Listed below are the mean nearest-neighbour distance, density and formation energy of 13 crystals of space group P-3m1, as obtained from calculations at the PBE level with VASP. Unlike the other columns, the mean atomic mass is not a result of the calculations but is obtained from the formula of each crystal.

\begin{tabular}{lrrrr}
\hline
crystal & mean nearest-neighbour distance (Å) & mean atomic mass (u) & density (g/cm³) & formation energy (eV/atom) \\
\hline
Ga2FeF9 & 1.92 & 30.5 & 3.54 & -2.423 \\
Rb3Cr2AgO8 & 1.99 & 42.6 & 3.92 & -1.809 \\
ScNiAu2O4 & 2.05 & 70.2 & 8.98 & -1.365 \\
LiNbO2 & 2.05 & 33.0 & 4.97 & -1.947 \\
CaNb2Pb3O9 & 2.12 & 66.1 & 7.19 & -2.153 \\
NbMo5N6 & 2.19 & 54.7 & 8.90 & -0.518 \\
Cs2LiFeF6 & 2.22 & 44.3 & 4.03 & -2.635 \\
HfTaN2 & 2.26 & 96.9 & 14.00 & -1.110 \\
MnFe5 & 2.46 & 55.7 & 8.71 & 0.121 \\
Ni3CuAu2Sn6 & 2.63 & 112.2 & 9.51 & -0.205 \\
CuPdSn2 & 2.71 & 101.8 & 8.45 & -0.267 \\
In3Pd2 & 2.79 & 111.5 & 8.93 & -0.458 \\
Au3Bi2 & 2.87 & 201.8 & 13.32 & 0.020 \\
\hline
\end{tabular}

With a formation energy of 0.121 eV/atom, MnFe5 stands at the top of the set. Cs2LiFeF6 stands at the bottom, with -2.635 eV/atom. For most pairs of crystals in the table, the one with the higher formation energy also has the larger mean nearest-neighbour distance. An exception is Rb3Cr2AgO8. Its formation energy (-1.809 eV/atom) is higher than that of Cs2LiFeF6 (-2.635 eV/atom), yet its mean nearest-neighbour distance, 1.99 Å, is smaller than the 2.22 Å of Cs2LiFeF6. Averaged over the 4 crystals that contain oxygen, the formation energy is -1.819 eV/atom. The remaining crystals average -0.831 eV/atom. PBE usually gives volumes slightly larger than measured, and therefore densities that are slightly too low.